For 6 crystals that contain chlorine, the mean nearest-neighbour distance and formation energy were calculated with PET-OMAD-S in UPET and are given in the table. The mean atomic mass is given by the composition and needs no calculation.

```
crystal,structure,mean nearest-neighbour distance (Å),formation energy (eV/atom),mean atomic mass (u)
Cu4I3Cl,P-43m,2.4272,-0.2661,84
CsRbLi4Cl6,C2/m,2.5516,-1.9081,38
NaLiCl2,R-3m,2.6318,-1.8384,25
CaCdAsCl,P-6m2,2.6747,-1.0815,66
K2AgSbCl6,Fm-3m,2.8357,-1.2439,52
Rb2TlBiCl6,Fm-3m,2.9724,-1.3957,80
```

Of all entries, Rb2TlBiCl6 has the largest mean nearest-neighbour distance (2.9724 Å) and Cu4I3Cl the smallest mean nearest-neighbour distance (2.4272 Å). Sorting by the mean nearest-neighbour distance gives no clear order in the formation energy.